Screening results: maximum atomic spin moments for crystals of space group P4/mmm that contain oxygen

This table brings together the maximum atomic spin moments of 8 crystals of space group P4/mmm that contain oxygen. The numbers come from calculations with PBE in CP2K. The crystal structures were relaxed beforehand with PBEsol. The mean atomic mass in the table is not a calculated result but follows directly from each formula.

```
crystal      max. spin moment of an atom (μB)  mean atomic mass (u)
Ru2SnPb3O9                              0.000                  72.4
ZrCo2PbO6                               0.000                  51.2
ZrRuPb2O6                               1.144                  70.3
VPb2SbO6                                1.720                  68.3
La2ScVO6                                1.897                  47.0
Sr3ZnFe2O6                              3.111                  44.7
La2MnAlO6                               3.588                  45.6
LiMg14MnO16                             3.925                  20.6
```

The mean atomic mass and the maximum atomic spin moment pull in opposite directions. A higher mean atomic mass usually means a smaller maximum atomic spin moment. An exception to this trend shows up with ZrRuPb2O6 and ZrCo2PbO6. Although ZrRuPb2O6 has the higher mean atomic mass of the two (70.3 u against 51.2 u), its maximum atomic spin moment is larger, at 1.144 μB against 0.000 μB. Of all the crystals, 4 contain lead. Their mean maximum atomic spin moment is 0.716 μB, against 3.130 μB for the remaining ones.